# Computed maximum zone-centre phonon frequency without LO shift, minimum optical phonon frequency and density for crystals of space group I-42m

This table covers 10 crystals of space group I-42m. The maximum zone-centre phonon frequency without LO shift, minimum optical phonon frequency and density shown for each were computed with SevenNet-l3i5, and the runs were done in SevenNet.

| crystal | max. phonon at Γ, no LO shift (cm⁻¹) | min. optical phonon at Γ (cm⁻¹) | density (g/cm³) |
|---|---|---|---|
| Y2ZrPbO6 | 697 | -256.14 | 6.298 |
| LaLuIn2O6 | 759 | -246.31 | 7.728 |
| NaScHf2O6 | 818 | -224.12 | 6.906 |
| LaLuGa2O6 | 704 | -192.67 | 7.933 |
| LaLuAl2O6 | 726 | -153.54 | 7.282 |
| YAl2BiO6 | 732 | -150.91 | 6.981 |
| KLaZr2O6 | 765 | -105.54 | 5.295 |
| Hf3NbS8 | 379 | 17.79 | 6.017 |
| LiAg2AsO4 | 715 | 56.48 | 5.390 |
| Cu3SbS4 | 306 | 59.88 | 4.614 |

On the whole, a higher density goes with a lower minimum optical phonon frequency, but not in every case. Compare LaLuGa2O6 and Y2ZrPbO6. The density is higher for LaLuGa2O6 (7.933 g/cm³ against 6.298 g/cm³), but the minimum optical phonon frequency of LaLuGa2O6 is higher (-192.67 cm⁻¹ against -256.14 cm⁻¹), contrary to the trend. LaLuAl2O6 and NaScHf2O6 also go against the tendency. The density of LaLuAl2O6 is higher (7.282 g/cm³ against 6.906 g/cm³), but its minimum optical phonon frequency (-153.54 cm⁻¹) is higher than that of NaScHf2O6 (-224.12 cm⁻¹). Taking only the 3 crystals that contain lutetium, the mean density is 7.648 g/cm³. The remaining crystals average 5.929 g/cm³. The density is highest for LaLuGa2O6, with 7.933 g/cm³, and lowest for Cu3SbS4, with 4.614 g/cm³. Negative values in the frequency table below are how imaginary phonon frequencies are listed. Where one appears, the structure is not stable as given.